**Calculated density of states near the Fermi level and work function of films that contain hafnium**

The table lists density of states near the Fermi level and work function for 13 films that contain hafnium. All values were calculated with LDA in SIESTA. The calculations start from structures already relaxed with PBEsol.

| crystal | crystal structure | film | DOS within 0.2 eV of the Fermi level (states/eV per atom) | work function (eV) |
|---|---|---|---|---|
| ZrHfN2(110) | P4/mmm | 11.3 Å | 0.308 | 2.463 |
| Hf2Ti2C3N(11-20) | R-3m | 4.7 Å | 0.433 | 3.732 |
| HfSi(100) | Pnma | 10.3 Å | 0.463 | 2.678 |
| HfTiN2(110) | P4/mmm | 4.4 Å | 0.529 | 2.357 |
| HfPtSi2(010) | Pmc2_1 | 20.4 Å | 0.536 | 3.164 |
| HfTaN2(11-20) | P-6m2 | 7.5 Å | 0.561 | 3.862 |
| Hf2CN(10-10) | P-3m1 | 8.2 Å | 0.601 | 3.037 |
| HfMoCN(11-20) | P3m1 | 5.9 Å | 0.603 | 3.817 |
| Hf2V2CN3(010) | C2/m | 7.7 Å | 0.648 | 3.586 |
| HfNiSiGe(010) | P2_1/m | 3.7 Å | 0.777 | 4.514 |
| HfAl2(10-10) | P6_3/mmc | 4.5 Å | 0.795 | 3.775 |
| HfTiGe2(010) | Amm2 | 3.8 Å | 1.155 | 4.061 |
| HfTa3(010) | Cmmm | 7.1 Å | 1.555 | 4.316 |

The density of states near the Fermi level is highest for HfTa3(010) and lowest for ZrHfN2(110), at 1.555 states/eV per atom and 0.308 states/eV per atom respectively. As a rule, the entries with a larger work function are also those with a higher density of states near the Fermi level. The trend does not hold for Hf2Ti2C3N(11-20) and Hf2CN(10-10). Although the work function of Hf2Ti2C3N(11-20) is larger (3.732 eV versus 3.037 eV), its density of states near the Fermi level is lower (0.433 states/eV per atom versus 0.601 states/eV per atom). HfTaN2(11-20) and Hf2V2CN3(010) are another exception. HfTaN2(11-20) has the larger work function (3.862 eV against 3.586 eV), yet its density of states near the Fermi level is lower, at 0.561 states/eV per atom compared with 0.648 states/eV per atom. The mean density of states near the Fermi level is 0.526 states/eV per atom among the 7 crystals that contain nitrogen and 0.880 states/eV per atom among the others.